**Table of shear modulus and bulk modulus: crystals of three elements**

I used the unnamed code with PBEsol to calculate the shear modulus and bulk modulus of the 16 crystals of three elements in this table.

```
crystal,shear modulus (GPa),bulk modulus (GPa)
Ti3TaMn4 (Fmmm),90.99,214
ZnAg3Pt4 (I4/mmm),50.68,194
TaCo2Ag (P4/mmm),108.57,232
Sc3AlN4 (P-6m2),75.42,176
Al2SnO5 (Cmcm),81.23,176
Sc2AlN3 (P2_1/m),155.67,222
CdSiAs2 (I-42d),32.44,67
LaMnAs (P4/nmm),26.69,55
MgSn2Br6 (P-31m),10.79,33
Fe2NiPd5 (I4/mmm),85.98,202
Ga5As2P3 (Imm2),48.98,78
In2Ni3Au (P6/mmm),46.23,128
TiIrO4 (Cmmm),99.90,261
RuWO4 (Cmmm),116.85,280
SiGe3O8 (C2),26.34,18
AlGa2Sb3 (C222_1),30.55,53
```

On the whole, the bulk modulus is higher where the shear modulus is higher. Sc2AlN3 and TiIrO4 go against this. Sc2AlN3 has the higher shear modulus of the two, 155.67 GPa compared with 99.90 GPa, but its bulk modulus, 222 GPa, is lower than the 261 GPa of TiIrO4. I split the table: the 3 crystals that contain arsenic average 67 GPa in bulk modulus, the remaining ones 168 GPa. Of all entries, RuWO4 comes out with the highest bulk modulus (280 GPa). The lowest bulk modulus is that of SiGe3O8, at 18 GPa.